Crystals of space group Pmn2_1 that contain phosphorus: lattice parameter c, formation energy and mean nearest-neighbour distance

The following table gives the lattice parameter c, formation energy and mean nearest-neighbour distance of 7 crystals of space group Pmn2_1 that contain phosphorus. The values are results of PET-OMat-S+D3(BJ) calculations carried out in UPET. The mean atomic mass is not a calculated result. It follows directly from the chemical formula.

| crystal | c (Å) | mean atomic mass (u) | formation energy (eV/atom) | mean nearest-neighbour distance (Å) |
|---|---|---|---|---|
| In2SbP | 6.19 | 96 | −0.083 | 2.619 |
| In2AsP | 6.00 | 84 | −0.173 | 2.574 |
| GaInP2 | 5.66 | 62 | −0.282 | 2.399 |
| Ga2AsP | 5.56 | 61 | −0.342 | 2.381 |
| In2PBr | 5.56 | 85 | −0.355 | 2.673 |
| Al2AsP | 5.55 | 40 | −0.491 | 2.382 |
| Al3AsP2 | 5.51 | 36 | −0.519 | 2.373 |

- Of the crystals in the table, In2SbP has the largest lattice parameter c, at 6.19 Å, and Al3AsP2 the smallest, at 5.51 Å.
- Sorting the table by formation energy shows the lattice parameter c increasing for the most part.
- A mean lattice parameter c of 5.85 Å is found for the 4 crystals that contain indium, and of 5.54 Å for the rest.
- Replacing one element by the next member down its group raises the lattice parameter c each time (Al2AsP 5.55 Å, Ga2AsP 5.56 Å, In2AsP 6.00 Å).